Crystals of space group P-3m1 that contain tin: mean nearest-neighbour distance and elastic constant C13

For 12 crystals of space group P-3m1 that contain tin, I computed the mean nearest-neighbour distance and elastic constant C13 with MACE 0.3.16 at the MACE-MPA-0 level, and the results are collected in the following table.

\begin{tabular}{lrr}
\hline
crystal & mean nearest-neighbour distance (Å) & C13 (GPa) \\
\hline
SnSiO4 & 1.7446 & 70 \\
ZnAg2SnO4 & 2.0949 & 75 \\
Mn3Ga2Co6Sn & 2.4729 & 78 \\
Ni4Ag2Au3Sn3 & 2.6637 & 90 \\
CuPtSn2 & 2.6917 & 56 \\
CuAuSn2 & 2.7078 & 52 \\
AuRhSn2 & 2.7297 & 71 \\
LiZnSn2 & 2.7513 & 20 \\
Au3PdSn4 & 2.8133 & 56 \\
CaGe2Sn2 & 2.8830 & 27 \\
Sn6SeS5 & 2.9389 & 48 \\
CdSnPb4Te6 & 3.2030 & 30 \\
\hline
\end{tabular}

The table shows a general trend of smaller mean nearest-neighbour distances in crystals with higher elastic constants C13. Ni4Ag2Au3Sn3 does not fit this tendency: its elastic constant C13 is higher than that of SnSiO4 (90 GPa against 70 GPa), yet its mean nearest-neighbour distance is larger (2.6637 Å against 1.7446 Å). SnSiO4 and AuRhSn2 have nearly the same elastic constant C13 (70 GPa and 71 GPa), yet their mean nearest-neighbour distances differ clearly: 1.7446 Å against 2.7297 Å.